### Change in volume per atom and distance to the site's neighbours calculated for point defects in crystals that contain cadmium

The table gives the change in volume per atom and distance to the site's neighbours calculated for 10 point defects in crystals that contain cadmium. The calculations were performed with UPET 0.3.1 at the PET-OMat-S+D3(BJ) level.

| crystal | crystal structure | defect | change in volume (%) | mean distance to neighbours (Å) |
|---|---|---|---|---|
| Zn4CdS5 | R3m | 6.67% N | -2.8 | 1.9704 |
| Zn3CdO4 | P3m1 | 25% N | -0.7 | 1.9939 |
| In2CdO4 | spinel | 25% Ga | -4.6 | 2.0609 |
| Zn5CdS6 | P3m1 | Cu-doped, cell of 36 atoms | -0.6 | 2.2965 |
| CdHgSeS | Pmm2 | P-doped, cell of 32 atoms | 0.0 | 2.4704 |
| Cd2Hg3Te5 | R3m | 11.1% Al | -0.8 | 2.6604 |
| Zn2Cd3Hg2Te7 | R3m | 4.76% Sb | -0.2 | 2.7320 |
| Cd2SeS | P3m1 | 11.1% Cl | 1.1 | 2.8098 |
| Cd4Te3Se | P3m1 | 16.7% Sb | -0.4 | 2.8142 |
| CsGdCdTe3 | Cmcm | Bi-doped, cell of 36 atoms | -0.1 | 3.0954 |

The smallest change in volume per atom is obtained for In2CdO4 with 25% Ga, with -4.6 %, and the largest for Cd2SeS with 11.1% Cl, with 1.1 %. A tendency for the distance to the site's neighbours to be larger in crystals whose change in volume per atom is larger can be seen in the table. An exception is found for P-doped CdHgSeS and Cd4Te3Se with 16.7% Sb. The change in volume per atom of P-doped CdHgSeS is larger (0.0 % against -0.4 %), yet its distance to the site's neighbours is smaller (2.4704 Å against 2.8142 Å).